### Comparing crystals of space group Immm that contain copper by bulk modulus, shear modulus and volume per atom

Below you will find 12 crystals of space group Immm that contain copper. Their bulk modulus, shear modulus and volume per atom were calculated with MACE-MPA-0, and MACE 0.3.16 was the program used.

| crystal | bulk modulus (GPa) | shear modulus (GPa) | volume per atom (Å³) |
|---|---|---|---|
| Nb2CuSi2 | 217.15 | 105 | 14.3 |
| Co3Cu2 | 168.09 | 81 | 11.4 |
| Co2NiCu2 | 159.69 | 72 | 11.3 |
| Co2Cu3 | 146.34 | 64 | 11.5 |
| Ni2Cu3 | 149.00 | 60 | 11.5 |
| Sr3Cu2O5 | 102.43 | 57 | 14.4 |
| Cu2Ru | 193.48 | 57 | 12.7 |
| Cu4Pt | 156.04 | 55 | 12.8 |
| Ni3CuSn2 | 118.08 | 40 | 14.9 |
| BaSrCu6O8 | 73.74 | 37 | 14.8 |
| Ni6Cu2AuSn3 | 151.18 | 32 | 13.9 |
| Sr2CuS2O | 61.39 | 22 | 20.7 |

As a general pattern, the volume per atom tends to be smaller where the shear modulus is higher. Some crystals may not follow it. Exceptions do occur, such as Nb2CuSi2 compared with Ni2Cu3. With 105 GPa against 60 GPa, Nb2CuSi2 has the higher shear modulus, but its volume per atom (14.3 Å³) is larger than that of Ni2Cu3 (11.5 Å³).